The following data cover 10 crystals of three elements. For each crystal they give the volume per atom and density, calculated with SevenNet-l3i5 in SevenNet 0.13.0.

\begin{tabular}{lrrr}
\hline
crystal & structure & volume per atom (Å³) & density (g/cm³) \\
\hline
YB3C3 & R3m & 9.705 & 3.8 \\
Ca5Zn2O7 & C2/m & 13.008 & 4.0 \\
Fe2Ni3Pt3 & P4mm & 13.359 & 13.6 \\
FeSbO3 & R3m & 13.609 & 5.5 \\
LiBS2 & R3m & 14.907 & 2.3 \\
ZrTi3Si4 & P2\_1/m & 15.725 & 4.6 \\
Si3GeO8 & P3m1 & 18.195 & 2.2 \\
LaPd2As2 & I4/mmm & 19.962 & 8.3 \\
TlCdAg2 & Pmm2 & 21.700 & 10.2 \\
ZrSi2Ge3 & I-4m2 & 23.487 & 4.3 \\
\hline
\end{tabular}

Knowing the density of a crystal in this table says little about its volume per atom. The density of a crystal follows from two quantities. These are the mean atomic mass and the volume per atom. Their ratio, in u per Å³, times 1.6605 gives the density in g/cm³.